### Phonon-limited resistivity at 300 K, electron–phonon coupling constant and density of states near the Fermi level of crystals that contain tantalum

Here we compare 10 crystals that contain tantalum. For each one the table gives the phonon-limited resistivity at 300 K, electron–phonon coupling constant and density of states near the Fermi level. The values come from r2SCAN calculations in the unnamed plane-wave code.

```
crystal      structure  resistivity from phonons at 300 K (μΩ cm)  electron–phonon coupling λ  DOS within 0.2 eV of the Fermi level (states/eV per atom)
Ta2WN3            Amm2                                      43.18                        0.90                                                       0.35
TaSiAs          P4/nmm                                      42.03                        0.28                                                       0.23
TiTa2NbN4         Pmm2                                      33.97                        0.35                                                       0.45
TiTaVN3            P-6                                      32.80                        0.32                                                       0.24
Ta2NbCN2         P-6m2                                      23.66                        0.34                                                       0.39
Ta3Nb2          I4/mmm                                      18.06                        1.17                                                       1.43
Ti2TaSi4Ge2       C222                                      14.29                        0.26                                                       0.28
Ta3Mo2            R-3m                                      12.56                        0.41                                                       0.74
TiTaW2         Heusler                                      12.38                        0.75                                                       1.14
TaB2            P6/mmm                                      11.70                        1.12                                                       0.32
```

At the top of the electron–phonon coupling constant scale stands Ta3Nb2, with 1.17. At the bottom stands Ti2TaSi4Ge2, with 0.26. The table shows a trend. The density of states near the Fermi level is usually higher in crystals whose electron–phonon coupling constant is larger. TiTa2NbN4 has an electron–phonon coupling constant of 0.35 and a density of states near the Fermi level of 0.45 states/eV per atom. TaB2 has a larger electron–phonon coupling constant, 1.12. Its density of states near the Fermi level, 0.32 states/eV per atom, is nonetheless lower. This pair goes against the trend.